This table gives 9 crystals of space group P3m1 with their band gaps, calculated in VASP 6.6.1 with HSE06. Geometries come from an earlier relaxation with PBE. The mean atomic mass column comes from the formula, not from the calculations.

| crystal | band gap (eV) | mean atomic mass (u) |
|---|---|---|
| Si2GeC3 | 2.809 | 27.47 |
| ScAlP2 | 2.526 | 33.47 |
| MgZn7O8 | 2.545 | 38.12 |
| Al2GaAs2N | 0.000 | 47.92 |
| MgSnP2 | 0.276 | 51.24 |
| Al3SbAsP | 1.237 | 51.43 |
| Ga4Sb3As | 0.000 | 89.89 |
| ZnHgSe2 | 0.670 | 105.98 |
| Hg4TeSeS2 | 0.000 | 134.13 |

Band gap tends to be smaller where mean atomic mass is higher. Compare ZnHgSe2 and Al2GaAs2N. ZnHgSe2 has a higher mean atomic mass (105.98 u vs 47.92 u), but its band gap is larger: 0.670 eV vs 0.000 eV. Crystals that contain arsenic (3 of them) average 0.412 eV in band gap. The others average 1.471 eV.